Below are density of states near the Fermi level, maximum atomic spin moment and degree of spin polarisation near the Fermi level for 11 crystals of three elements. All values come from r2SCAN calculations run in the unnamed plane-wave code. All structures were taken from an earlier relaxation with PBEsol.

<table>
<tr><th>crystal</th><th>structure</th><th>DOS within 0.2 eV of the Fermi level (states/eV per atom)</th><th>max. spin moment of an atom (μB)</th><th>degree of spin polarisation (%)</th></tr>
<tr><td>ThCrSe3</td><td>Cmcm</td><td>0.423</td><td>3.30</td><td>69.05</td></tr>
<tr><td>Co3Ni4Pd</td><td>P2/m</td><td>0.872</td><td>2.03</td><td>69.43</td></tr>
<tr><td>CaMnBi2</td><td>P4/nmm</td><td>0.573</td><td>4.03</td><td>29.94</td></tr>
<tr><td>FeCuSe2</td><td>P-42m</td><td>0.578</td><td>3.15</td><td>15.17</td></tr>
<tr><td>Co3PtSi4</td><td>Amm2</td><td>0.302</td><td>0.80</td><td>44.83</td></tr>
<tr><td>CrFe3Si4</td><td>R3</td><td>0.610</td><td>1.62</td><td>44.49</td></tr>
<tr><td>HfMnCo</td><td>Imma</td><td>0.883</td><td>2.34</td><td>6.94</td></tr>
<tr><td>CoCu2Ag</td><td>P-6m2</td><td>0.524</td><td>1.99</td><td>41.68</td></tr>
<tr><td>VCrO3</td><td>R3c</td><td>0.354</td><td>2.20</td><td>100.00</td></tr>
<tr><td>CoNi2Pd2</td><td>R3m</td><td>1.121</td><td>2.10</td><td>74.36</td></tr>
<tr><td>FeCoB2</td><td>Pmn2_1</td><td>0.428</td><td>1.67</td><td>57.64</td></tr>
</table>

The largest maximum atomic spin moment belongs to CaMnBi2 with 4.03 μB, the smallest maximum atomic spin moment to Co3PtSi4 with 0.80 μB. Across these crystals, the degree of spin polarisation near the Fermi level varies without a clear dependence on the maximum atomic spin moment.